We calculated the band gap, formation energy, effective electron mass and lattice parameter a of 7 crystals of space group P4/mmm that contain chlorine with PBE+D3(BJ) in VASP, and the results are listed below.

```
crystal     band gap (eV)  formation energy (eV/atom)  electron mass (mₑ)  a (Å)
CsPbI2Cl              1.4                     -1.3816                 0.2   6.34
CsPbBr2Cl             1.5                     -1.5400                 0.2   5.80
CsPbICl2              1.5                     -1.5029                 0.2   5.67
Cs2CaH2Cl2            3.7                     -1.3520                 1.1   4.75
Rb2CaH2Cl2            3.7                     -1.3440                 0.9   4.56
K2CaH2Cl2             3.5                     -1.3389                 0.8   4.41
Na2CaH2Cl2            2.6                     -1.1654                 0.6   4.14
```

The lattice parameter a ranges from 4.14 Å for Na2CaH2Cl2 up to 6.34 Å for CsPbI2Cl. The formation energy and the lattice parameter a mostly pull in opposite directions here: a higher formation energy usually comes with a smaller lattice parameter a.

Not all crystals follow this pattern. The formation energy is higher for CsPbI2Cl (-1.3816 eV/atom) than for CsPbBr2Cl (-1.5400 eV/atom), whereas the lattice parameter a of CsPbI2Cl (6.34 Å) is larger than that of CsPbBr2Cl (5.80 Å). The mean lattice parameter a is 5.94 Å among the 3 crystals that contain lead, compared with 4.46 Å among the rest. The series Na2CaH2Cl2 4.14 Å, K2CaH2Cl2 4.41 Å, Rb2CaH2Cl2 4.56 Å, Cs2CaH2Cl2 4.75 Å changes only one element, each time to the next one down the group, and the lattice parameter a goes up every time. As a rule, the band gaps we get from PBE+D3(BJ) are smaller than the measured ones. Calculations of this kind do not tell us whether all of these crystals can actually be made. Some of them exist only on paper.